Calculated transverse speed of sound and Poisson's ratio for crystals of space group P2_1

We calculate the transverse speed of sound and Poisson's ratio of 18 crystals of space group P2_1 with PBEsol in VASP and collect the values in the table below.

| crystal | transverse speed of sound (km/s) | Poisson's ratio |
|---|---|---|
| SiGeN2O | 4.48 | 0.1901 |
| TiNbNO3 | 4.46 | 0.2917 |
| ZrNbNO3 | 4.13 | 0.2956 |
| AlGaInN3 | 3.97 | 0.2788 |
| NiRuSi2 | 3.74 | 0.3039 |
| YNbO4 | 3.71 | 0.2725 |
| ScTaO4 | 3.66 | 0.2880 |
| YAlGaN3 | 3.66 | 0.3234 |
| HfNbNO3 | 3.65 | 0.2917 |
| Co2SbAsSe2 | 3.37 | 0.2207 |
| YTaO4 | 3.34 | 0.2778 |
| FePdAs2Se2 | 3.29 | 0.2399 |
| Ru2SiGe | 3.26 | 0.2976 |
| GaRu2P | 3.03 | 0.3112 |
| AlNO4 | 2.97 | 0.2944 |
| NbInS2O2 | 2.66 | 0.2764 |
| SnSiO4 | 2.51 | 0.1280 |
| HfSnS4 | 2.31 | 0.3358 |

The Poisson's ratio peaks at 0.3358 for HfSnS4 and bottoms out at 0.1280 for SnSiO4. Across these crystals, the Poisson's ratio does not follow the transverse speed of sound in any clear way.

Nearly equal transverse speeds of sound, 4.48 km/s for SiGeN2O and 4.46 km/s for TiNbNO3, come with Poisson's ratios that differ clearly, 0.1901 and 0.2917. We split the table: the 4 crystals that contain silicon average 0.2299 in Poisson's ratio, the others 0.2856. TiNbNO3 0.2917, ZrNbNO3 0.2956, HfNbNO3 0.2917: one element moves down its group, yet the Poisson's ratio follows no single direction.